The minimum direct gaps of crystals that contain silicon

The following table contains the minimum direct gaps of 13 crystals that contain silicon. These values were obtained by calculation with r2SCAN0, run in VASP 6.6.1. The structures used here had previously been relaxed with r2SCAN. The mean atomic mass was determined from the chemical formula and not from the calculations.

```
crystal,minimum direct gap (eV),mean atomic mass (u)
Si3Ge (P2/m),2.054,39.2
Au2HgSiTe4 (I-42m),0.471,141.6
Si7Sn (I-42m),1.893,39.4
Si3Sn (Fmm2),1.651,50.7
SiC (wurtzite),6.125,20.0
Hf2SiN4 (spinel),1.014,63.0
Si7C (I-42m),1.732,26.1
ZrSiC2 (P3m1),2.837,35.8
Na2SiO3 (Cmc2_1),7.158,20.3
Ag2HgSiTe4 (I-42m),1.393,119.4
SiGeO4 (I4_1md),6.560,27.5
Cu2HgSiTe4 (I-42m),1.605,108.3
Li2HgSiTe4 (I-42m),2.386,94.1
```

The minimum direct gap ranged from 0.471 eV for Au2HgSiTe4 to 7.158 eV for Na2SiO3. A smaller minimum direct gap was usually found in the crystals whose mean atomic mass was higher. This tendency did not hold for Li2HgSiTe4 and Si7C. Although Li2HgSiTe4 had the higher mean atomic mass (94.1 u against 26.1 u), its minimum direct gap of 2.386 eV was larger than the 1.732 eV of Si7C. Each step down the group in the series Cu2HgSiTe4 1.605 eV, Ag2HgSiTe4 1.393 eV, Au2HgSiTe4 0.471 eV brought a decrease in the minimum direct gap. A mean minimum direct gap of 1.464 eV was found for the 4 crystals that contain tellurium, against 3.447 eV for the rest.